# Crystals of space group P6_3/mmc: volume per atom and density of states near the Fermi level

This section reports calculated values of the volume per atom and density of states near the Fermi level for 12 crystals of space group P6_3/mmc. All calculations were carried out in VASP 6.6.1 at the SCAN level.

| crystal | volume per atom (Å³) | DOS within 0.2 eV of the Fermi level (states/eV per atom) |
|---|---|---|
| Hf2SnC | 17.0 | 0.349 |
| InSiPb | 24.3 | 0.416 |
| Co2Ge | 11.0 | 0.841 |
| Ag | 17.0 | 0.264 |
| Nb2SnC | 15.7 | 0.400 |
| InHgO2 | 15.9 | 0.360 |
| Ta2Sb | 18.6 | 0.668 |
| ZrNi2Sn | 15.7 | 0.639 |
| GaPb3 | 28.1 | 0.525 |
| Pt2Ge | 15.4 | 0.354 |
| Zr2CS | 15.4 | 0.194 |
| P2Te | 25.4 | 0.526 |

No clear relation between volume per atom and density of states near the Fermi level can be seen in this table.